### Debye temperature and mean nearest-neighbour distance for a set of crystals that contain aluminium

PET-MAD-S 1.6 calculations in UPET 0.3.1 give the Debye temperature and mean nearest-neighbour distance of the 11 crystals that contain aluminium listed here.

| crystal | elastic Debye temperature (K) | mean nearest-neighbour distance (Å) |
|---|---|---|
| YScAl2N4 (R-3m) | 796 | 2.17 |
| Al6CuRu2 (C2/m) | 490 | 2.56 |
| AlW2Mo (Imm2) | 379 | 2.67 |
| Ti2AlCu (I4/mmm) | 441 | 2.76 |
| Al3GaSb3As (Pm) | 287 | 2.57 |
| Al3Ir (Cu3Au type) | 381 | 2.72 |
| AlGa2N3 (Immm) | 813 | 2.06 |
| Al3InSb2AsP (Pmm2) | 297 | 2.51 |
| Sr2AlInSn2 (P6_3mc) | 233 | 3.01 |
| Al2Sn (Immm) | 195 | 2.87 |
| Ti3NbAl2N2 (P3m1) | 666 | 2.27 |

AlGa2N3 has the highest Debye temperature, 813 K, and Al2Sn the lowest, 195 K. Debye temperature and mean nearest-neighbour distance tend to move in opposite directions, a higher Debye temperature mostly paired with a smaller mean nearest-neighbour distance. Ti2AlCu and Al3GaSb3As run against this: Ti2AlCu has the higher Debye temperature (441 K against 287 K), yet its mean nearest-neighbour distance is larger (2.76 Å against 2.57 Å).